Computed electron affinity, minimum direct gap and ionisation energy for films with (11-20) faces

For 10 films with (11-20) faces, the table gives the electron affinity, minimum direct gap and ionisation energy as obtained from r2SCAN+D3(BJ) calculations carried out with the unnamed code. The crystal structures used here had been relaxed beforehand with r2SCAN.

| crystal | crystal structure | film | electron affinity (eV) | minimum direct gap (eV) | ionisation energy (eV) |
|---|---|---|---|---|---|
| Zn5Te4Se(11-20) | R3m | 8.5 Å | 3.31 | 2.2 | 5.54 |
| ZnCdTe2(11-20) | P3m1 | 13.3 Å | 3.56 | 1.9 | 5.50 |
| LuGaO3(11-20) | R3c | 5.4 Å | 3.35 | 3.2 | 6.59 |
| CdSnO3(11-20) | R-3 | 8.2 Å | 5.36 | 1.7 | 7.07 |
| ScGa3C3(11-20) | P-6m2 | 6.9 Å | 3.32 | 0.7 | 3.82 |
| ZnCdSeS(11-20) | R3m | 10.0 Å | 4.01 | 2.0 | 5.99 |
| Ga3InSb2As2(11-20) | P3m1 | 10.7 Å | 4.01 | 0.9 | 4.90 |
| Zn2Cd3Se2S3(11-20) | R3m | 8.1 Å | 3.98 | 2.1 | 6.13 |
| In5P3N2(11-20) | R3m | 7.8 Å | 4.50 | 0.9 | 5.38 |
| In3AsP2(11-20) | P3m1 | 8.5 Å | 3.89 | 1.5 | 5.35 |

The minimum direct gap and the ionisation energy go roughly hand in hand: a larger minimum direct gap usually comes with a higher ionisation energy. Zn5Te4Se(11-20) and CdSnO3(11-20) go against this trend. Zn5Te4Se(11-20) has the larger minimum direct gap of the two (2.2 eV against 1.7 eV), yet its ionisation energy, 5.54 eV, is lower than that of CdSnO3(11-20), 7.07 eV. Among the entries, 3 crystals contain indium. Their minimum direct gap averages 1.1 eV, while the others average 2.0 eV.